Below are lattice parameter a and lattice parameter b for 6 crystals of space group Pmmm that contain carbon. The values were computed with r2SCAN, using GPAW.

```
crystal  a (Å)  b (Å)
Ta3VC4   3.117  4.409
Ta3WC4   3.133  4.441
Ta3NbC4  3.159  4.469
TaNb3C4  3.164  4.474
HfTi3C4  3.187  4.830
ZrTa3C4  3.193  4.513
```

As a tendency, lattice parameter b is larger in crystals whose lattice parameter a is larger. ZrTa3C4 and HfTi3C4 depart from this. The lattice parameter a of ZrTa3C4 is larger (3.193 Å against 3.187 Å), but its lattice parameter b is smaller (4.513 Å against 4.830 Å).